We compute the mean nearest-neighbour distance and density of 17 crystals that contain tellurium with Stillinger-Weber, using LAMMPS 22 Jul 2025, and collect the results in the table. Some of these crystals exist only on paper, and calculations like these do not reveal whether every one of them can be made.

```json
[
  {"crystal": "Zn6TeS5", "structure": "P31m", "mean nearest-neighbour distance (Å)": 2.379, "density (g/cm³)": 4.41},
  {"crystal": "Zn2Cd2TeS3", "structure": "P3m1", "mean nearest-neighbour distance (Å)": 2.464, "density (g/cm³)": 4.97},
  {"crystal": "Zn5Te2SeS2", "structure": "C222_1", "mean nearest-neighbour distance (Å)": 2.466, "density (g/cm³)": 5.03},
  {"crystal": "Zn4TeSe2S", "structure": "P-42m", "mean nearest-neighbour distance (Å)": 2.439, "density (g/cm³)": 5.10},
  {"crystal": "Zn5TeSe4", "structure": "I-4m2", "mean nearest-neighbour distance (Å)": 2.484, "density (g/cm³)": 5.33},
  {"crystal": "Cd2TeS", "structure": "Pmn2_1", "mean nearest-neighbour distance (Å)": 2.594, "density (g/cm³)": 5.49},
  {"crystal": "Zn5Te4Se", "structure": "I-4", "mean nearest-neighbour distance (Å)": 2.555, "density (g/cm³)": 5.60},
  {"crystal": "Cd4Te2SeS", "structure": "I-42m", "mean nearest-neighbour distance (Å)": 2.631, "density (g/cm³)": 5.66},
  {"crystal": "Cd4Te3S", "structure": "Pmm2", "mean nearest-neighbour distance (Å)": 2.672, "density (g/cm³)": 5.70},
  {"crystal": "Zn3CdTe4", "structure": "Pm", "mean nearest-neighbour distance (Å)": 2.657, "density (g/cm³)": 5.72},
  {"crystal": "Cd4TeSe3", "structure": "Cm", "mean nearest-neighbour distance (Å)": 2.641, "density (g/cm³)": 5.79},
  {"crystal": "Zn3HgTe2SeS", "structure": "P3m1", "mean nearest-neighbour distance (Å)": 2.513, "density (g/cm³)": 6.13},
  {"crystal": "Zn3HgTe4", "structure": "Amm2", "mean nearest-neighbour distance (Å)": 2.658, "density (g/cm³)": 6.36},
  {"crystal": "CdHgTeSe", "structure": "R3m", "mean nearest-neighbour distance (Å)": 2.673, "density (g/cm³)": 7.03},
  {"crystal": "Zn2Hg3Te5", "structure": "Imm2", "mean nearest-neighbour distance (Å)": 2.699, "density (g/cm³)": 7.24},
  {"crystal": "ZnHg5Te6", "structure": "P31m", "mean nearest-neighbour distance (Å)": 2.734, "density (g/cm³)": 7.75},
  {"crystal": "Hg8Te7Se", "structure": "Pmm2", "mean nearest-neighbour distance (Å)": 2.756, "density (g/cm³)": 8.11}
]
```

Of all entries, Hg8Te7Se has the largest mean nearest-neighbour distance, at 2.756 Å, and Zn6TeS5 has the smallest, at 2.379 Å. Crystals with a larger mean nearest-neighbour distance mostly have a higher density as well. Cd4Te2SeS and Zn3HgTe2SeS run against this tendency: Cd4Te2SeS has the larger mean nearest-neighbour distance of the two (2.631 Å against 2.513 Å), yet its density, 5.66 g/cm³, is lower than that of Zn3HgTe2SeS, 6.13 g/cm³. A similar exception appears for Cd4Te3S and Cd4TeSe3: the mean nearest-neighbour distance of Cd4Te3S is larger than that of Cd4TeSe3 (2.672 Å against 2.641 Å), but the density of Cd4Te3S is lower (5.70 g/cm³ against 5.79 g/cm³).